### Results for crystals of space group C2/c: minimum direct gap, lattice parameter a and effective electron mass

The table lists minimum direct gap, lattice parameter a and effective electron mass for 6 crystals of space group C2/c, calculated with rev-vdW-DF2 in VASP. The formula alone fixes the mean atomic mass, so no calculation enters that column.

```
crystal  mean atomic mass (u)  minimum direct gap (eV)  a (Å)  electron mass (mₑ)
FeO4                     24.0                     0.76  8.868                 1.9
Hg2MoO4                  80.2                     1.70  8.805                 0.6
Hg2WO4                   92.7                     1.77  8.808                 0.5
OsO4                     50.8                     3.15  9.346                 2.4
CrHg2O4                  73.9                     1.21  7.335                 0.7
RuO4                     33.0                     2.39  9.267                 2.4
```

Crystals with a larger effective electron mass tend to have a lower mean atomic mass. Not every pair follows the rule. The effective electron mass of OsO4 is larger than that of FeO4, 2.4 mₑ against 1.9 mₑ, yet its mean atomic mass, 50.8 u, is higher than that of FeO4, 24.0 u. Splitting the table gives a mean effective electron mass of 0.6 mₑ for the 3 crystals that contain mercury and 2.2 mₑ for the rest.